Calculated values of volume per atom and elastic constant C13 are given below for 13 crystals of space group P-6m2. All calculations were performed with PET-MAD-S 1.6 in UPET 0.3.1.

| crystal | volume per atom (Å³) | C13 (GPa) |
|---|---|---|
| WMo3N4 | 10.064 | 154 |
| TaMoN2 | 10.352 | 131 |
| Ta2WN3 | 10.546 | 130 |
| NbW4MoC6 | 10.695 | 150 |
| HfNbN2 | 11.055 | 84 |
| ZrHfN2 | 11.773 | 101 |
| ZrHfCN | 12.326 | 85 |
| TiNbAlC | 14.114 | 96 |
| RuMoGe | 14.563 | 79 |
| Nb2AsP | 16.710 | 114 |
| Zr4HgGeC2 | 17.308 | 70 |
| Ca2Y2P2C | 24.713 | 27 |
| K6SeC | 34.149 | 7 |

In general, the volume per atom is smaller where the elastic constant C13 is higher. One exception is given by Nb2AsP and HfNbN2, with values of elastic constant C13 of 114 GPa and 84 GPa and values of volume per atom of 16.710 Å³ and 11.055 Å³. Here the crystal with the higher elastic constant C13, Nb2AsP, has the larger volume per atom. The volume per atom ranges from 10.064 Å³ for WMo3N4 to 34.149 Å³ for K6SeC. Averaged over the 6 crystals that contain nitrogen, the volume per atom is 11.019 Å³. The remaining crystals average 18.893 Å³.